The table lists the net spin moments per atom of 16 crystals that contain chlorine, calculated with PBE in VASP 6.6.1. A relaxation with PBEsol precedes these calculations and supplies the crystal structures. The mean atomic mass column derives from the formula of each crystal, not from the calculations.

```
crystal            mean atomic mass (u)  net moment per atom (μB)
CaTiCl5 (C2/c)                     37.9                      0.14
CaVCl5 (C2/c)                      38.3                      0.29
CaCrCl5 (C2/c)                     38.5                      0.43
CaNiCl5 (C2/c)                     39.4                      0.04
CaCoCl5 (C2/c)                     39.5                      0.11
TiCl2 (fluorite)                   39.6                      0.67
K2MoCl6 (Fm-3m)                    43.0                      0.22
FeCuCl4 (Cmmm)                     43.5                      0.72
Mn2PCl (R-3m)                      44.1                      1.43
K2ReCl6 (Fm-3m)                    53.0                      0.33
RbKCu2Br3Cl3 (Cm)                  59.8                      0.13
MnGaSe2Cl (P2/m)                   63.6                      0.97
Cs2CrCl4 (I4/mmm)                  65.7                      0.57
Cs2FeCl4 (I4/mmm)                  66.2                      0.57
Cs2CuCl4 (I4/mmm)                  67.3                      0.09
Cs2Cu2Br3Cl3 (Cm)                  73.9                      0.20
```

The net spin moment per atom ranges from 0.04 μB for CaNiCl5 to 1.43 μB for Mn2PCl. Across these crystals, knowing the mean atomic mass tells little about the net spin moment per atom. CaNiCl5 and TiCl2 have nearly the same mean atomic mass (39.4 u and 39.6 u) but clearly different values of the net spin moment per atom (0.04 μB and 0.67 μB). The 5 crystals that contain calcium have a mean net spin moment per atom of 0.20 μB, the others a mean of 0.54 μB.